Mean nearest-neighbour distance and density of crystals of space group R3m that contain phosphorus

For 11 crystals of space group R3m that contain phosphorus, SevenNet-l3i5 calculations in SevenNet yield the mean nearest-neighbour distance and density shown in the table. The mean atomic mass does not come from the calculations. It follows directly from the formula.

| crystal | mean nearest-neighbour distance (Å) | mean atomic mass (u) | density (g/cm³) |
|---|---|---|---|
| Al3BP4 | 2.2276 | 27 | 2.42 |
| AlInP2 | 2.4262 | 51 | 3.61 |
| Al3GaSb2P2 | 2.4821 | 57 | 3.75 |
| Ga3BP4 | 2.2147 | 43 | 3.91 |
| B4SbAsP2 | 2.0354 | 38 | 4.58 |
| CdGeAsP | 2.4359 | 73 | 4.71 |
| GaIn3As2P2 | 2.5488 | 78 | 4.89 |
| In2AsP | 2.6056 | 84 | 4.97 |
| Ga2In2As3P | 2.5320 | 78 | 5.00 |
| In4P3N | 2.4113 | 71 | 5.03 |
| In5SbAs3P | 2.6719 | 95 | 5.20 |

Crystals with a higher mean atomic mass mostly have a higher density as well. GaIn3As2P2 and In4P3N go the other way. GaIn3As2P2 has the higher mean atomic mass, 78 u against 71 u, and still its density is lower, 4.89 g/cm³ against 5.03 g/cm³. Splitting the table, the 3 crystals that contain aluminium give a mean density of 3.26 g/cm³, the remaining ones 4.79 g/cm³.

Some of these crystals exist only on paper, and calculations of this kind do not show whether all of them can be made.